The table below gives the defect formation energy, outward shift of the neighbours and maximum shift of a host atom of 8 point defects in crystals that contain indium, calculated with PBEsol in the unnamed plane-wave code.

| crystal | crystal structure | defect | defect formation energy (eV) | mean outward shift of neighbours (Å) | max. shift of a host atom (Å) |
|---|---|---|---|---|---|
| GaInSb2 | R3m | Ga-on-In antisite (site 2 of 2), cell of 32 atoms | −0.117 | −0.118 | 0.157 |
| AlGaInSb3 | Cm | Ga-on-In antisite, cell of 36 atoms | −0.045 | −0.127 | 0.143 |
| AlIn6Sb7 | R3 | Al-on-In antisite (site 2 of 2), cell of 42 atoms | −0.037 | −0.124 | 0.132 |
| In2Ag2SO3 | Pm | Ag vacancy (next to 2 O), cell of 31 atoms | 0.551 | 0.043 | 0.513 |
| AlIn2AsP2 | Cm | In-on-Al antisite, cell of 36 atoms | 0.694 | 0.139 | 0.149 |
| Ga2In2AsN3 | R3m | N vacancy (next to 1 Ga), cell of 31 atoms | 1.322 | −0.504 | 0.504 |
| AlInIr6 | P4/mmm | In vacancy, cell of 31 atoms | 2.187 | −0.101 | 0.128 |
| Ga4InP5 | R3m | Ga vacancy (site 2 of 4), cell of 29 atoms | 4.375 | −0.162 | 0.203 |

In this table there is no clear relation between outward shift of the neighbours and maximum shift of a host atom. For the defects, two conventions apply: they are neutral, and their energies are for exchange of atoms with the pure elements.